The data set covers 18 films with (001) faces. For each of them it gives the surface energy and mean nearest-neighbour distance, calculated with PBE using GPAW.

| crystal | crystal structure | film | surface energy (J/m²) | mean nearest-neighbour distance (Å) |
|---|---|---|---|---|
| NbW2(001) | I4/mmm | 9.7 Å | 4.35 | 2.6976 |
| TiTa2C3(001) | Immm | 4.7 Å | 3.85 | 2.1709 |
| ZrTa2C3(001) | Immm | 14.5 Å | 3.65 | 2.2251 |
| WB(001) | Cmcm | 10.9 Å | 3.44 | 2.0707 |
| LaB12(001) | Fm-3m | 7.6 Å | 3.28 | 1.7611 |
| TiCu(001) | P4/nmm | 11.8 Å | 2.52 | 2.5979 |
| Ta(001) | bcc | 8.3 Å | 2.50 | 2.7837 |
| TiSi(001) | Pnma | 7.5 Å | 2.41 | 2.4640 |
| Fe2CoNi(001) | Cmcm | 4.1 Å | 1.98 | 2.3800 |
| MnP(001) | Pnma | 5.9 Å | 1.95 | 2.2837 |
| CoSi(001) | P2_13 | 6.6 Å | 1.89 | 2.3108 |
| HfVGe(001) | I4/mmm | 14.4 Å | 1.87 | 2.6540 |
| PdSi(001) | Pnma | 9.3 Å | 1.51 | 2.4440 |
| Al(001) | fcc | 6.0 Å | 0.94 | 2.8582 |
| Al2O3(001) | C2/m | 5.5 Å | 0.93 | 1.7685 |
| Al2Ga(001) | I4/mmm | 11.7 Å | 0.92 | 2.8864 |
| PdSe2(001) | Pa-3 | 9.4 Å | 0.20 | 2.4744 |
| CuAgF4(001) | P2_1/c | 8.6 Å | 0.11 | 1.9098 |

Knowing the mean nearest-neighbour distance of a crystal here says little about its surface energy.